Crystals that contain scandium: calculated band gap and density

We calculated the band gap and density of 17 crystals that contain scandium with PBE in Quantum ESPRESSO 7.5. The results are collected in the table below. Only the mean atomic mass does not come from the calculations. It is computed from the formula.

| crystal | mean atomic mass (u) | band gap (eV) | density (g/cm³) |
|---|---|---|---|
| CaLaScO4 (I4mm) | 41 | 3.5 | 4.77 |
| ScInN2 (Amm2) | 47 | 0.8 | 6.36 |
| Sc6InN7 (R-3m) | 34 | 0.3 | 4.90 |
| ScTaPd2Si2 (R3m) | 82 | 0.6 | 7.60 |
| ScInO3 (R32) | 42 | 2.8 | 5.48 |
| ScAlIn2N4 (Cmmm) | 45 | 0.8 | 6.32 |
| Y2ScBN4 (I4/mmm) | 36 | 0.0 | 4.77 |
| ScAlGa2N4 (P-4m2) | 33 | 2.1 | 4.56 |
| CsRbKScH6 (F-43m) | 31 | 2.9 | 2.56 |
| Sc3PbC (Pm-3m) | 71 | 0.0 | 6.21 |
| ScTa2AlO8 (Imm2) | 47 | 2.8 | 6.88 |
| ScVSi2 (Pmn2_1) | 38 | 0.0 | 4.09 |
| Sc2AlBiO6 (R-3) | 42 | 2.9 | 5.54 |
| YScTi2O6 (P-3m1) | 33 | 0.0 | 4.40 |
| ScVSi2O8 (I-4m2) | 23 | 1.0 | 3.81 |
| ScHO (Fddd) | 21 | 1.7 | 3.02 |
| Y2Sc2AlInN6 (C2) | 41 | 1.1 | 5.48 |

Of all crystals in the table, ScTaPd2Si2 has the highest density and CsRbKScH6 the lowest. When the crystals are compared by mean atomic mass, those with a higher mean atomic mass mostly also have a higher density. Compare ScVSi2 and Sc6InN7. ScVSi2 has the higher mean atomic mass, 38 u against 34 u. Its density, however, is lower: 4.09 g/cm³ against 4.90 g/cm³. A larger volume per atom accounts for the lower density of ScVSi2. Each atom of ScVSi2 occupies 15.4 Å³, while each atom of Sc6InN7 occupies 11.7 Å³. Density is mean atomic mass over volume per atom, so ScVSi2 ends up less dense than Sc6InN7 despite its heavier atoms.